Table of computed formation energy and effective electron mass for crystals of four elements

Listed below are 13 crystals of four elements together with their formation energy and effective electron mass. These quantities were computed with r2SCAN, and the calculations were run in GPAW 26.7.0. The column for mean atomic mass is derived from the composition of each crystal rather than from the calculations.

```
crystal	structure	formation energy (eV/atom)	electron mass (mₑ)	mean atomic mass (u)
TiZnCu2Se4	I-42m	-0.72	1.2	69.53
CuBiNF	P3m1	-0.25	0.8	76.38
AlCuNF	P3m1	-1.45	0.5	30.88
Mg2SiGeO6	Cc	-2.65	0.5	24.53
ZnPb3Se2S2	Cm	-0.60	0.4	113.63
ZnCdBi4O12	Pm	-0.92	0.3	66.98
Mg4Te2SeS	P3m1	-1.27	0.2	57.93
Sc2AlIn3N6	C2/m	-0.83	0.2	45.45
Mg2CdSe2S	Imm2	-1.27	0.2	58.50
ZnCd2HgS4	Pm	-0.70	0.1	77.38
Zn3HgSe2S2	Cm	-0.72	0.1	77.35
Al3In3As5P	Cm	-0.50	0.1	69.25
Cd6HgTe6Se	Cm	-0.54	0.1	122.83
```

In general, the formation energy tends to be higher where the mean atomic mass is higher. One deviation concerns ZnPb3Se2S2 and CuBiNF. The mean atomic mass is higher for ZnPb3Se2S2, at 113.63 u against 76.38 u, but the formation energy of ZnPb3Se2S2, -0.60 eV/atom, is lower than that of CuBiNF, -0.25 eV/atom. Among the crystals in the table, CuBiNF has the highest formation energy, at -0.25 eV/atom, and Mg2SiGeO6 has the lowest formation energy, at -2.65 eV/atom. On average, the formation energy is -1.73 eV/atom for the 3 crystals that contain magnesium and -0.72 eV/atom for the others. Calculations of this kind do not establish whether all of these crystals can be synthesized, and some of them exist only as theoretical structures.